# Computed bulk modulus and volume per atom for crystals that contain oxygen

For this sheet I ran PBE calculations in VASP on 14 crystals that contain oxygen. The table gives the resulting bulk modulus and volume per atom.

\begin{tabular}{lrrr}
\hline
crystal & structure & bulk modulus (GPa) & volume per atom (Å³) \\
\hline
TlSbO3 & R-3 & 21.7 & 20.247 \\
SiGeSnO6 & P1 & 30.2 & 15.221 \\
HgO & wurtzite & 73.3 & 18.594 \\
HgO & zinc blende & 80.6 & 18.704 \\
TaNbP2O10 & P4mm & 103.6 & 12.391 \\
ZnCdO2 & Pmc2\_1 & 108.0 & 14.566 \\
Ba2ZnSeO6 & Fm-3m & 115.2 & 13.283 \\
ZnO & P4\_2/mnm & 119.8 & 12.990 \\
Sr2PtSO6 & I4/m & 126.5 & 12.252 \\
MgPdO2 & Pmna & 133.4 & 12.392 \\
CuO & rock salt & 178.4 & 9.567 \\
Hf2SiSnO8 & Pmmm & 208.6 & 11.624 \\
MoO3 & ReO3 type & 208.9 & 13.924 \\
NbRuO4 & Cmmm & 228.4 & 11.455 \\
\hline
\end{tabular}

- The bulk modulus and the volume per atom tend to move in opposite directions: where the bulk modulus is higher, the volume per atom is mostly smaller.
- The tendency does not hold for MoO3 and TaNbP2O10: although the bulk modulus of MoO3 (208.9 GPa) is higher than that of TaNbP2O10 (103.6 GPa), the volume per atom of MoO3 (13.924 Å³) is larger than that of TaNbP2O10 (12.391 Å³).
- Likewise, HgO (zinc blende) has a higher bulk modulus than SiGeSnO6 (80.6 GPa against 30.2 GPa), but I find its volume per atom to be larger: 18.704 Å³ against 15.221 Å³.
- In this table NbRuO4 has the highest bulk modulus, 228.4 GPa, and TlSbO3 the lowest, 21.7 GPa.